### Computed minimum direct gaps for crystals of four elements

We ran PBE in Quantum ESPRESSO on 17 crystals of four elements. What came out is the minimum direct gaps you see in the table. The geometries here were relaxed with PBEsol first. These calculations used them as they were. One column doesn't come from the calculations: the mean atomic mass. You get that from the formula.

| crystal | structure | mean atomic mass (u) | minimum direct gap (eV) |
|---|---|---|---|
| K2AgSbCl6 | Fm-3m | 52.05 | 2.34 |
| Cd2AgBiO4 | Pmc2_1 | 75.71 | 1.01 |
| Zn2CdHgSe4 | P3m1 | 94.96 | 0.17 |
| LaCN2Cl | P2_1/m | 42.88 | 3.69 |
| Bi2TeCl2O | P-4m2 | 105.41 | 0.86 |
| ZrTi2Pb3O9 | P4mm | 63.50 | 2.07 |
| Y2Tl2S3O | Pm | 87.34 | 1.90 |
| Ba2SrSn3O9 | P4/mmm | 57.49 | 1.67 |
| MgHgHF3 | Cmcm | 47.15 | 3.23 |
| Rb2TlSbCl6 | Fm-3m | 70.98 | 1.26 |
| HfSnPb2O6 | P4mm | 80.76 | 2.66 |
| LiLaW2Se8 | I-4 | 95.44 | 0.43 |
| ZrHfTi2O8 | Pmm2 | 41.12 | 2.34 |
| LuScAl2O6 | P-3m1 | 36.99 | 4.39 |
| LaYSc2O6 | I-42m | 41.37 | 3.32 |
| Na2Li2SO | R3m | 17.99 | 2.35 |
| Al2Ga2Sb3P | P-4m2 | 73.71 | 0.69 |

The minimum direct gap and the mean atomic mass mostly pull in opposite directions. The crystals with the larger minimum direct gap tend to have the lower mean atomic mass. Here's an exception. The minimum direct gap of HfSnPb2O6, 2.66 eV, is larger than the 1.67 eV of Ba2SrSn3O9. Even so, the mean atomic mass of HfSnPb2O6 is higher: 80.76 u, where Ba2SrSn3O9 has 57.49 u.